Calculations with r2SCAN, performed in the unnamed code, yield the Poisson's ratio, Drude plasma energy, elastic constant C13 and product of resistivity and mean free path of the 15 crystals that contain tantalum listed below.

| crystal | structure | Poisson's ratio | Drude plasma energy (eV) | C13 (GPa) | resistivity × mean free path (×10⁻¹⁶ Ω m²) |
|---|---|---|---|---|---|
| TaRuGe | P4/nmm | 0.3351 | 4.4 | 170.8 | 11.81 |
| Ta3MoC2 | P3m1 | 0.2741 | 4.3 | 156.9 | 17.64 |
| TiTaAlRu | P4mm | 0.3240 | 4.2 | 135.8 | 8.97 |
| Ta2Nb3 | R-3m | 0.3740 | 7.0 | 153.9 | 5.75 |
| Ta2NbN3 | P-6 | 0.2463 | 3.2 | 155.4 | 35.15 |
| Ta2NbC3 | P-3m1 | 0.2217 | 7.6 | 203.7 | 7.56 |
| ZrTaAl2 | P4/mmm | 0.2786 | 5.3 | 98.5 | 11.81 |
| Ta2MoN3 | P-6 | 0.3015 | 4.1 | 188.3 | 12.79 |
| Ta2Mo2CN | I-4m2 | 0.2686 | 4.4 | 183.8 | 12.00 |
| Hf2TaC3 | P-3m1 | 0.1887 | 5.3 | 139.7 | 14.02 |
| Ta2AlCu | P4/mmm | 0.3175 | 4.9 | 130.5 | 10.69 |
| TaAl2Ru3 | P4/mmm | 0.2709 | 4.9 | 137.8 | 14.23 |
| TiTaRu2 | P4/mmm | 0.3376 | 4.5 | 198.8 | 10.83 |
| TaNbSi | P3m1 | 0.3865 | 4.7 | 140.6 | 14.27 |
| TaN | wurtzite | 0.3630 | 1.8 | 215.0 | 46.97 |

Of all crystals listed, TaNbSi has the highest Poisson's ratio (0.3865) and Hf2TaC3 the lowest (0.1887). Within this table, the Drude plasma energy and the Poisson's ratio show no clear relation. The 4 crystals that contain carbon have a mean Poisson's ratio of 0.2383. For the remaining crystals the mean is 0.3214.